All of the numbers in the following table come from calculations with PBEsol+D3, run in SIESTA. They give the electron affinity and band gap of 11 films that contain magnesium. The geometry of each crystal was taken from a previous relaxation, which used PBEsol as its method.

```
crystal,crystal structure,film,electron affinity (eV),band gap (eV)
MgCd3S4(010),P2_1/m,7.6 Å,4.6,0.557
MgZn4S5(100),I-4,8.6 Å,4.1,1.784
MgZnCd2S4(010),Cm,6.0 Å,3.5,2.664
MgZn5O6(10-10),P31m,4.9 Å,3.8,2.179
MgSiN2(100),Pna2_1,10.6 Å,2.4,2.251
Mg3ZnS4(11-20),R-3m,5.5 Å,4.0,0.287
MgZnTe2(11-20),R3m,8.8 Å,3.2,2.370
Na2MgCl4(100),Pbam,17.2 Å,2.4,4.103
Mg3P2(11-20),P-3m1,6.2 Å,3.8,0.677
Mg2HgTe2Se(100),Imm2,9.0 Å,3.8,1.712
MgZnO2(10-10),R-3m,3.5 Å,3.7,1.634
```

Of all the crystals listed, Na2MgCl4(100) has the largest band gap (4.103 eV) and Mg3ZnS4(11-20) the smallest (0.287 eV). There is a clear inverse trend between the band gap and the electron affinity. On the whole, the crystals with a larger band gap show a smaller electron affinity. Not every pair follows the trend, however. MgZn4S5(100) has a larger band gap than Mg3P2(11-20), with 1.784 eV compared with 0.677 eV, but its electron affinity of 4.1 eV is larger than the 3.8 eV of Mg3P2(11-20).